This section reports calculated values of the mean nearest-neighbour distance, minimum direct gap and effective electron mass for 8 crystals of space group I4/mmm that contain oxygen. All calculations were carried out in VASP 6.6.1 at the r2SCAN level.

\begin{tabular}{lrrr}
\hline
crystal & mean nearest-neighbour distance (Å) & minimum direct gap (eV) & electron mass (mₑ) \\
\hline
Ag4WO4 & 2.11 & 1.146 & 0.3 \\
Zr2Pb3O7 & 2.20 & 2.469 & 0.4 \\
SrLi2Ta2O7 & 2.03 & 3.108 & 0.4 \\
CaLi2Ta2O7 & 2.03 & 3.135 & 0.4 \\
BaLi2Ta2O7 & 2.05 & 3.038 & 0.4 \\
Lu2MgO4 & 2.00 & 4.074 & 0.5 \\
KAgO & 2.26 & 2.006 & 0.6 \\
Na2HgO2 & 2.12 & 2.146 & 0.7 \\
\hline
\end{tabular}

In general, the mean nearest-neighbour distance is smaller where the minimum direct gap is larger. Against this tendency, Zr2Pb3O7 has a larger minimum direct gap than Ag4WO4 (2.469 eV and 1.146 eV) but a larger mean nearest-neighbour distance (2.20 Å and 2.11 Å). Along the series CaLi2Ta2O7 3.135 eV, SrLi2Ta2O7 3.108 eV, BaLi2Ta2O7 3.038 eV, in which a single element is replaced by the next one down its group, the minimum direct gap falls at each step. Among the entries, Lu2MgO4 has the largest minimum direct gap, at 4.074 eV, and Ag4WO4 has the smallest minimum direct gap, at 1.146 eV.